For 11 crystals that contain oxygen, formation energy and volume per atom were calculated with MACE-MPA-0, using MACE. The table gives the results. Mean atomic masses come from the formulas, not from the calculations.

```
crystal     structure  formation energy (eV/atom)  volume per atom (Å³)  mean atomic mass (u)
ZnAl2O4        I4/mmm                     -1.5578                11.050                  26.2
InCuC2O6          R-3                     -1.3726                11.054                  29.8
ZnCuO2         P4/mmm                     -0.9843                 9.870                  40.2
Zn3GaInO6         R3m                     -1.7143                12.329                  43.3
LiTaO3         P4/mbm                     -2.7857                11.657                  47.2
HfSiSn2O8         P-1                     -2.3606                10.422                  47.7
MgHfO3            R-3                     -3.3334                11.808                  50.2
Ba2CaTa3O9     P4/mmm                     -2.9694                13.729                  66.8
Hf2ZnHgO6         R32                     -2.5565                12.703                  71.9
YInSeO           Pmm2                     -1.6540                29.250                  74.7
LiPbIO           C2/m                     -1.3371                26.979                  89.3
```

Mean atomic mass and volume per atom tend to rise together. A higher mean atomic mass usually comes with a larger volume per atom. ZnCuO2 and ZnAl2O4 go against this. ZnCuO2 has the higher mean atomic mass (40.2 u against 26.2 u), yet its volume per atom is smaller: 9.870 Å³ against 11.050 Å³. 29.250 Å³ for YInSeO is the largest volume per atom listed. The smallest is 9.870 Å³, for ZnCuO2.